## Table of density of states near the Fermi level and formation energy for crystals that contain aluminium

Below are the density of states near the Fermi level and formation energy of 11 crystals that contain aluminium. These were computed, not measured. We used WC as run in GPAW 26.7.0.

| crystal | structure | DOS within 0.2 eV of the Fermi level (states/eV per atom) | formation energy (eV/atom) |
|---|---|---|---|
| ZrAlCu2 | Heusler | 0.317 | -0.389 |
| Ta3Al | Pm-3n | 1.425 | -0.107 |
| AlW3 | Pm-3n | 0.416 | -0.073 |
| TaAl5 | R32 | 0.211 | -0.193 |
| VAlFe2 | Heusler | 0.111 | -0.466 |
| AlSb | Cmcm | 0.339 | -0.009 |
| AlInAs2 | P4/mmm | 0.503 | -0.105 |
| TiAlAg2 | P4mm | 0.619 | -0.170 |
| AlAs | Cmcm | 0.416 | -0.244 |
| TiAlCoAg | P4mm | 0.882 | -0.315 |
| Al2Cu | P4/mmm | 0.296 | -0.043 |

The highest density of states near the Fermi level belonged to Ta3Al. It came to 1.425 states/eV per atom. The lowest belonged to VAlFe2, at 0.111 states/eV per atom. Density of states near the Fermi level and formation energy showed no clear relation in this table.